# Substitution energy and distance to the site's neighbours for a set of mercury-doped crystals

This table gives calculated values of the substitution energy and distance to the site's neighbours for 14 mercury-doped crystals. The calculations used PET-OMAD-S as implemented in UPET.

```
crystal     crystal structure                                                               defect  substitution energy (eV)  mean distance to neighbours (Å)
LiGaAg2               Heusler                                           Hg-doped, cell of 32 atoms                     0.305                             2.82
In2CuAu3                 P4mm                                           Hg-doped, cell of 24 atoms                     0.415                             2.90
Ag2SiTe3               Cmc2_1                                           Hg-doped, cell of 36 atoms                     0.064                             2.85
Zn2Cd2SeS3               P3m1                                           Hg-doped, cell of 32 atoms                     1.126                             2.55
AlNi                     R-3m                                           Hg-doped, cell of 32 atoms                     1.382                             2.67
AlGa5As6                 P3m1                                           Hg-doped, cell of 36 atoms                     1.256                             2.59
GaCuSn2O6                  R3                                           Hg-doped, cell of 40 atoms                     3.397                             2.37
AlGa2Sb3                 P3m1                                           Hg-doped, cell of 36 atoms                     0.809                             2.76
Mg2AgPd                  Cmmm  Hg-doped, +1.2% biaxial strain in the (110) plane, cell of 32 atoms                    -0.237                             3.07
InP                  wurtzite                                           Hg-doped, cell of 48 atoms                     1.022                             2.52
GaIn4As5                  R3m                                           Hg-doped, cell of 30 atoms                     1.008                             2.61
InMo6As                  Pm-3                                           Hg-doped, cell of 32 atoms                     0.509                             2.79
ScTlS2               P6_3/mmc                                           Hg-doped, cell of 32 atoms                     1.000                             3.18
SrGa2Au2                 Cmme                                           Hg-doped, cell of 30 atoms                     0.548                             2.81
```

On the whole, the crystals whose distance to the site's neighbours is larger are those whose substitution energy is lower. Hg-doped ScTlS2 and Hg-doped LiGaAg2 go against this tendency. The distance to the site's neighbours of Hg-doped ScTlS2 is larger (3.18 Å against 2.82 Å), while its substitution energy is higher: 1.000 eV against 0.305 eV. Hg-doped AlNi and Hg-doped InP also go against the trend. Hg-doped AlNi has the larger distance to the site's neighbours of the two, 2.67 Å against 2.52 Å, and still its substitution energy is higher, with 1.382 eV for Hg-doped AlNi and 1.022 eV for Hg-doped InP. Of the crystals in the table, Hg-doped ScTlS2 has the largest distance to the site's neighbours at 3.18 Å, and Hg-doped GaCuSn2O6 has the smallest, at 2.37 Å. The energies assume neutral defects and take the pure elements as the source and sink of the exchanged atoms.